### Computed band gap and maximum zone-centre phonon frequency without LO shift for crystals that contain antimony

Listed below are 6 crystals that contain antimony together with their band gap and maximum zone-centre phonon frequency without LO shift, as calculated with r2SCAN using VASP.

```
crystal	band gap (eV)	max. phonon at Γ, no LO shift (cm⁻¹)
Al4SbP3 (P-43m)	0.87	414
Al4SbAsP2 (Pmm2)	0.82	404
AlGa3Sb2P2 (Amm2)	0.57	388
AlBSbN (R3m)	0.00	791
ZrSb (rock salt)	0.00	194
Ga2SbN (P3m1)	0.00	542
```

The band gap and the maximum zone-centre phonon frequency without LO shift show no clear relation in this table. Averaged over the 3 crystals that contain phosphorus, the band gap is 0.75 eV. For the remaining crystals the mean is 0.00 eV.